# Calculated minimum direct gap and electron affinity for films that contain oxygen

Here are calculated minimum direct gap and electron affinity for 10 films that contain oxygen. The calculations were done with WC in GPAW. The crystal structures were relaxed with PBE before these calculations.

| crystal | crystal structure | film | minimum direct gap (eV) | electron affinity (eV) |
|---|---|---|---|---|
| MgZnO2(11-20) | R3m | 6.5 Å | 2.1 | 3.69 |
| TiO2(100) | rutile | 11.6 Å | 1.9 | 5.73 |
| LiAlO2(001) | P4_12_12 | 9.4 Å | 3.8 | 2.55 |
| GeO2(10-11) | P3_221 | 10.5 Å | 0.9 | 6.53 |
| PbSb2O6(11-20) | P-31m | 8.1 Å | 2.2 | 4.85 |
| MgTi2O5(001) | Cmcm | 5.1 Å | 3.0 | 3.47 |
| LiTaO3(11-20) | R3c | 10.4 Å | 3.4 | 3.27 |
| LiNbO3(11-20) | R3c | 10.4 Å | 3.1 | 3.59 |
| Ta2O5(010) | Cmmm | 19.7 Å | 1.9 | 4.76 |
| Ti3Se2O4(001) | – | 7 Å, Se at the surface | 0.5 | 5.63 |

Where the electron affinity is larger, the minimum direct gap is usually smaller. One case against the trend: for TiO2(100) the electron affinity is 5.73 eV and the minimum direct gap is 1.9 eV, for Ti3Se2O4(001) the electron affinity is 5.63 eV and the minimum direct gap is 0.5 eV. The larger electron affinity here comes with the larger minimum direct gap. For TiO2(100) the electron affinity is 5.73 eV and for Ti3Se2O4(001) it is 5.63 eV, nearly the same, while the minimum direct gap is 1.9 eV for TiO2(100) and 0.5 eV for Ti3Se2O4(001).